**Crystals that contain oxygen: degree of spin polarisation near the Fermi level and net spin moment per atom**

For 8 crystals that contain oxygen, the degree of spin polarisation near the Fermi level and net spin moment per atom were calculated in SIESTA with LDA. The results are tabulated here.

```
crystal           structure  degree of spin polarisation (%)  net moment per atom (μB)
SrFeCO2              P4/mmm                              4.0                     0.311
MgCrO2                 R-3m                             31.8                     0.537
NiO2                 rutile                             36.1                     0.166
VO2                P4_2/mnm                             45.0                     0.276
FeHgPd2O4              C2/m                             48.0                     0.213
BiFeO3     cubic perovskite                             65.3                     0.536
CrPbO3     cubic perovskite                             74.8                     0.370
CoPt3O6                Cmmm                             76.6                     0.288
```

In this set, the degree of spin polarisation near the Fermi level is no guide to the net spin moment per atom. SrFeCO2 sits at the bottom in degree of spin polarisation near the Fermi level with 4.0 %. CoPt3O6 sits at the top with 76.6 %.